Calculated product of resistivity and mean free path and basal-plane Drude plasma energy for crystals of two elements

For 9 crystals of two elements, the table reports the product of resistivity and mean free path and basal-plane Drude plasma energy, computed at the r2SCAN level in VASP. Structural relaxation was carried out separately, with PBE, before the properties were computed. The mean atomic mass is determined by the formula and is therefore independent of the method used.

| crystal | mean atomic mass (u) | resistivity × mean free path (×10⁻¹⁶ Ω m²) | basal-plane Drude plasma energy (eV) |
|---|---|---|---|
| PtIr (P4/mmm) | 194 | 4.1 | 8.3 |
| NiRh (P4/mmm) | 81 | 4.4 | 7.3 |
| PdRu (R-3m) | 104 | 4.9 | 7.4 |
| InSn (P4/mmm) | 117 | 7.2 | 10.3 |
| AgAu (P4/mmm) | 152 | 9.1 | 9.0 |
| AgPd (P4/mmm) | 107 | 9.9 | 7.0 |
| AuPd (P4/mmm) | 152 | 10.0 | 6.5 |
| WSi (WC type) | 106 | 18.9 | 3.4 |
| WC (WC type) | 98 | 29.1 | 3.1 |

The product of resistivity and mean free path and the basal-plane Drude plasma energy broadly move in opposite directions: where the product of resistivity and mean free path is larger, the basal-plane Drude plasma energy is usually lower. One case that departs from this is AgAu, whose product of resistivity and mean free path of 9.1 ×10⁻¹⁶ Ω m² exceeds the 4.4 ×10⁻¹⁶ Ω m² of NiRh, while its basal-plane Drude plasma energy of 9.0 eV is higher than the 7.3 eV of NiRh. Another exception is found for InSn and PtIr. Of the two, InSn has the larger product of resistivity and mean free path, at 7.2 ×10⁻¹⁶ Ω m² against 4.1 ×10⁻¹⁶ Ω m², while its basal-plane Drude plasma energy (10.3 eV) is higher than that of PtIr (8.3 eV). The product of resistivity and mean free path ranges from 4.1 ×10⁻¹⁶ Ω m² for PtIr to 29.1 ×10⁻¹⁶ Ω m² for WC.